For this exercise we took 10 crystals of space group P4/mmm and calculated their static permittivity, electronic permittivity and effective electron mass with PBE, using VASP 6.6.1. The results are in the table.

| crystal | static relative permittivity | electronic relative permittivity | electron mass (mₑ) |
|---|---|---|---|
| Ba3ZrSn2O9 | 32.0 | 4.9 | 0.24 |
| Ba2InAgO4 | 30.7 | 4.8 | 0.26 |
| CdPbF4 | 16.1 | 3.2 | 0.50 |
| LiMg6GaO8 | 16.0 | 3.4 | 0.43 |
| Ca6BiPCl6 | 15.4 | 4.6 | 0.47 |
| NaAgCl2 | 11.5 | 3.7 | 0.31 |
| Cs2IBr | 9.6 | 3.1 | 0.31 |
| SrCdF4 | 9.1 | 2.5 | 0.51 |
| YHF2 | 7.0 | 2.3 | 1.87 |
| Rb4SeS | 6.6 | 3.3 | 0.33 |

Looking down the effective electron mass column, we found the largest value for YHF2 (1.87 mₑ) and the smallest for Ba3ZrSn2O9 (0.24 mₑ). As a rule, a higher electronic permittivity went along with a smaller effective electron mass in this table. The rule was a tendency, and it had exceptions.

The trend breaks for Ca6BiPCl6 and Cs2IBr. Although the electronic permittivity of Ca6BiPCl6 is higher (4.6, compared with 3.1 for Cs2IBr), the effective electron mass of Ca6BiPCl6 is larger (0.47 mₑ, compared with 0.31 mₑ). We split the table into two groups. The 3 crystals that contain fluorine had a mean effective electron mass of 0.96 mₑ, and the rest had a mean of 0.34 mₑ.